Calculations with SevenNet-0+D3(BJ), carried out in SevenNet 0.13.0, give the volume per atom and formation energy of the 16 crystals that contain aluminium listed below. No calculation is needed for the mean atomic mass, which is given by the formula.

| crystal | mean atomic mass (u) | volume per atom (Å³) | formation energy (eV/atom) |
|---|---|---|---|
| AlB5N6 (Amm2) | 13.8 | 9.51 | -1.104 |
| LiAlO2 (R-3m) | 16.5 | 8.01 | -2.874 |
| Al2AsNO8 (P222) | 22.6 | 14.53 | -1.296 |
| MgAlInO4 (Imma) | 32.9 | 11.30 | -2.468 |
| BaTiAl2O6 (R32) | 33.5 | 10.78 | -2.807 |
| LaY3Al4O12 (Im-3m) | 35.3 | 10.26 | -3.374 |
| YAlGaN3 (I4mm) | 37.9 | 11.24 | -0.991 |
| Rb4Al3GaO8 (P-4m2) | 38.8 | 16.88 | -2.425 |
| Al3As2P (I-4m2) | 43.6 | 21.87 | -0.483 |
| AlGa4P5 (R3m) | 46.1 | 20.16 | -0.441 |
| Al4SbAs3 (Cm) | 56.8 | 24.09 | -0.340 |
| Al4Te2SeS (P3m1) | 59.3 | 26.13 | -0.484 |
| Al2Ga2SbAs3 (Cm) | 67.5 | 24.10 | -0.306 |
| AlGa3In2As6 (P3m1) | 76.3 | 24.70 | -0.264 |
| AlGaIn2As4 (R3m) | 78.3 | 25.54 | -0.251 |
| AlGa2Tl3TeSe5 (Cm) | 108.5 | 28.37 | -0.382 |

The formation energy spans from -3.374 eV/atom for LaY3Al4O12 up to -0.251 eV/atom for AlGaIn2As4. On the whole, a higher mean atomic mass goes with a higher formation energy in this table. An exception to the tendency is found in LaY3Al4O12 and AlB5N6, where the mean atomic mass is higher for LaY3Al4O12 (35.3 u versus 13.8 u) while the formation energy of LaY3Al4O12 is lower (-3.374 eV/atom versus -1.104 eV/atom). Averaged over the 6 crystals that contain oxygen, the formation energy is -2.541 eV/atom. For the remaining crystals the mean is -0.505 eV/atom.